Substitution energy and change in volume per atom of silver-doped crystals that contain sulfur from calculation

Using the unnamed code with PBE, we calculated the substitution energy and change in volume per atom of 6 silver-doped crystals that contain sulfur, and the results are collected in the table.

| crystal | crystal structure | defect | substitution energy (eV) | change in volume (%) |
|---|---|---|---|---|
| GaCd2CuS4 | I-42m | Ag-doped, cell of 40 atoms | 0.14 | 1.4 |
| AlInHgSe2S2 | C2 | Ag-doped, cell of 35 atoms | 0.89 | -0.5 |
| Pb6Te2SeS3 | P2/m | Ag-doped, cell of 24 atoms | 1.31 | -1.4 |
| Zn7CdS8 | P3m1 | Ag-doped, cell of 64 atoms | 1.64 | -0.4 |
| CdS | wurtzite | Ag-doped, cell of 36 atoms | 2.08 | -0.5 |
| CdSO4 | Pmn2_1 | Ag-doped, cell of 24 atoms | 2.96 | 0.3 |

Sorted by substitution energy, the crystals fall in no recognizable order of change in volume per atom. At 1.4 %, the change in volume per atom of Ag-doped GaCd2CuS4 is the largest listed. Ag-doped Pb6Te2SeS3 sits at the other end with -1.4 %.

The defects are neutral, and their energies are for atoms exchanged with the pure elements.